# Calculated mean nearest-neighbour distance and density of crystals that contain phosphorus

We calculated the mean nearest-neighbour distance and density of 9 crystals that contain phosphorus. The method was MACE-MPA-0, and the program was MACE. The results are in the table. The mean atomic mass came from the formula alone, not from the calculations.

| crystal | mean nearest-neighbour distance (Å) | density (g/cm³) | mean atomic mass (u) |
|---|---|---|---|
| TaNbAsP (Pmm2) | 2.547 | 9.54 | 94.94 |
| Ni3Ru3P4 (Pmm2) | 2.245 | 7.81 | 60.32 |
| Ag6SbPSe6 (R3) | 2.541 | 5.93 | 90.98 |
| Ga2In2BiP3 (Cm) | 2.505 | 5.27 | 83.87 |
| Ga2AsP (P3m1) | 2.416 | 4.57 | 61.34 |
| AlIn4SbP4 (I-4) | 2.519 | 4.55 | 73.19 |
| Ga2InP3 (I-4m2) | 2.431 | 4.22 | 57.86 |
| Cs2AsPH4O8 (Pm) | 1.491 | 3.27 | 31.48 |
| Al5As3P2 (I-4m2) | 2.422 | 3.15 | 42.16 |

We saw a tendency in the table. Where the density was higher, the mean atomic mass was mostly higher too. Ni3Ru3P4 went against this. Its density was higher than that of Ga2In2BiP3 (7.81 g/cm³ against 5.27 g/cm³). Yet its mean atomic mass was lower: 60.32 u against 83.87 u.

Ga2In2BiP3 had heavier atoms than Ni3Ru3P4 but a lower density. The reason was space. The volume per atom was 26.4 Å³ for Ga2In2BiP3 and 12.8 Å³ for Ni3Ru3P4. Dividing mass by this volume put Ga2In2BiP3 behind. The density was highest for TaNbAsP (9.54 g/cm³) and lowest for Al5As3P2 (3.15 g/cm³).